Tabulated elastic constant C11, band gap, transverse speed of sound and elastic constant C12 of crystals that contain tin

The table below lists the elastic constant C11, band gap, transverse speed of sound and elastic constant C12 of 8 crystals that contain tin, calculated with LDA in CP2K 2026.2.

| crystal | structure | C11 (GPa) | band gap (eV) | transverse speed of sound (km/s) | C12 (GPa) |
|---|---|---|---|---|---|
| Si7Sn | P-43m | 147 | 0.2 | 4.3 | 58 |
| SnC | wurtzite | 305 | 2.1 | 3.9 | 82 |
| SnSiO4 | F-43m | 127 | 3.2 | 3.1 | 102 |
| SiSn | wurtzite | 131 | 0.3 | 3.0 | 39 |
| GeSnS2 | P4/mmm | 118 | 0.0 | 2.7 | 75 |
| ZnSn3S4 | Pm-3m | 158 | 0.0 | 2.5 | 24 |
| Sn2TeS | R-3m | 101 | 0.0 | 2.3 | 29 |
| CdSnTeSe | P4/mmm | 103 | 0.0 | 2.0 | 56 |

- The 3 crystals that contain sulfur have a mean band gap of 0.0 eV, while the others average 1.2 eV.
- For most pairs of crystals, the one with the larger band gap also has the higher transverse speed of sound.
- The comparison of SnSiO4 with Si7Sn departs from the trend: the band gap is 3.2 eV for SnSiO4 and 0.2 eV for Si7Sn, but the transverse speed of sound is 3.1 km/s and 4.3 km/s, so SnSiO4 has the lower value.